**Crystals of space group P3m1: elastic constant C12 and formation energy**

The table lists the elastic constant C12 and formation energy of 13 crystals of space group P3m1, calculated with PET-OMat-S in UPET 0.3.1.

| crystal | C12 (GPa) | formation energy (eV/atom) |
|---|---|---|
| TiCo8Mo3 | 116.82 | -0.05 |
| InAuTe2 | 41.75 | -0.22 |
| HgSiPN | 52.58 | 0.13 |
| Au3PdSn | 114.16 | -0.15 |
| TiAlCu | 60.78 | -0.09 |
| Zn3BeSeS3 | 47.08 | -0.78 |
| TaNbMo | 174.48 | -0.07 |
| SrGeP2 | 28.79 | -0.16 |
| BaSrZnAs2 | 34.85 | -0.81 |
| VCoRuSi6 | 127.03 | -0.27 |
| Li2ZnSi3 | 60.73 | -0.14 |
| MgTiN2 | 533.42 | -1.23 |
| Pb8Te3Se4S | 43.67 | -0.41 |

- The lowest elastic constant C12 belongs to SrGeP2 (28.79 GPa), the highest elastic constant C12 to MgTiN2 (533.42 GPa).
- Across the table, the formation energy and the elastic constant C12 vary without any evident connection.
- Splitting the table, we find a mean elastic constant C12 of 237.01 GPa for the 3 crystals that contain titanium and of 72.51 GPa for all others.